For 8 films that contain silicon, the following table gives the minimum direct gap, electron affinity and ionisation energy as calculated with AM05 in Quantum ESPRESSO 7.5. Before these calculations, the crystal structures are relaxed with PBEsol.

```
crystal        crystal structure                     film  minimum direct gap (eV)  electron affinity (eV)  ionisation energy (eV)
CsSi(001)                   Cmcm                    7.8 Å                    0.318                     1.9                    2.22
Mg2Si(111)                     –  15 Å, Mg at the surface                    0.690                     2.8                    3.20
Mg3BeSi2(111)                  –  15 Å, Be at the surface                    0.875                     4.5                    4.71
SiGe(110)            zinc blende          9.8 Å, H-capped                    0.989                     3.4                    4.42
TiSiO4(001)                 P2_1                    4.8 Å                    1.090                     5.1                    6.20
ZnSiN2(11-20)                R3m                    9.2 Å                    1.198                     4.2                    5.37
Si3Ge(11-20)                 R3m          5.8 Å, H-capped                    1.427                     3.2                    4.67
SiO2(100)               P4_12_12                   10.1 Å                    2.340                     4.7                    6.99
```

The electron affinity is largest for TiSiO4(001), at 5.1 eV, and smallest for CsSi(001), at 1.9 eV. In most cases, a crystal with a larger electron affinity also has a higher ionisation energy. Compared with ZnSiN2(11-20), Mg3BeSi2(111) has a larger electron affinity, 4.5 eV against 4.2 eV, but an ionisation energy that is lower, 4.71 eV against 5.37 eV.